### Minimum optical phonon frequency and formation energy across crystals of space group Amm2, as calculated

The minimum optical phonon frequency and formation energy shown for these 8 crystals of space group Amm2 are calculated values, obtained with SevenNet-l3i5 in SevenNet.

```
crystal    min. optical phonon at Γ (cm⁻¹)  formation energy (eV/atom)
TiPdSi4                              −29.6                     −0.3354
Zn3CdSe4                              22.4                     −0.6303
Ga4Sb3As                              43.8                     −0.1697
Ge7C                                  49.1                      0.2880
Co3Cu3Sn2                             74.0                      0.0428
TaNb2C3                               83.8                     −0.1481
Fe3CoNiPd                            103.0                     −0.0739
MnCoB2                               190.1                     −0.4001
```

- Of all the crystals listed, MnCoB2 has the highest minimum optical phonon frequency (190.1 cm⁻¹) and TiPdSi4 the lowest minimum optical phonon frequency (−29.6 cm⁻¹).
- There is no obvious trend linking formation energy to minimum optical phonon frequency among these crystals.
- The 3 crystals that contain cobalt have a mean minimum optical phonon frequency of 122.4 cm⁻¹, against 33.9 cm⁻¹ for the rest.

In the table, negative phonon frequencies stand for imaginary ones. An imaginary frequency means the structure is not stable in this form.